Computed distance to the site's neighbours, change in volume per atom and gap between filled and empty levels of selected antimony-doped crystals that contain fluorine

The distance to the site's neighbours, change in volume per atom and gap between filled and empty levels shown for the following 6 antimony-doped crystals that contain fluorine were obtained by calculation, with r2SCAN as the method and VASP 6.6.1 as the code.

| crystal | crystal structure | defect | mean distance to neighbours (Å) | change in volume (%) | gap between filled and empty levels (eV) |
|---|---|---|---|---|---|
| Cs2SiF6 | Fm-3m | Sb-doped, cell of 36 atoms | 2.0344 | 2.86 | 0.740 |
| Cs2MgZnF6 | Fm-3m | Sb-doped, cell of 40 atoms | 2.3681 | 5.17 | 0.000 |
| PbF2 | fluorite | Sb-doped, cell of 24 atoms | 2.7498 | 2.45 | 1.456 |
| LiPF6 | R-3 | Sb-doped, cell of 32 atoms | 1.8859 | 5.89 | 6.293 |
| LiAsF6 | R-3 | Sb-doped, cell of 32 atoms | 1.8901 | 3.12 | 6.262 |
| SrCuSeF | P4/nmm | Sb-doped, cell of 32 atoms | 2.5574 | 2.02 | 0.000 |

At 5.89 %, the change in volume per atom of Sb-doped LiPF6 is the largest in the set. At the other end is Sb-doped SrCuSeF, with 2.02 %. As a rule, the change in volume per atom is smaller where the distance to the site's neighbours is larger, though the trend is not strict.

For Sb-doped Cs2MgZnF6 and Sb-doped Cs2SiF6, the relation is reversed. The distance to the site's neighbours of Sb-doped Cs2MgZnF6 is larger (2.3681 Å against 2.0344 Å), but its change in volume per atom is larger (5.17 % against 2.86 %). The distance to the site's neighbours of Sb-doped LiPF6, 1.8859 Å, is close to the 1.8901 Å of Sb-doped LiAsF6. Their values of the change in volume per atom are well apart, 5.89 % and 3.12 %.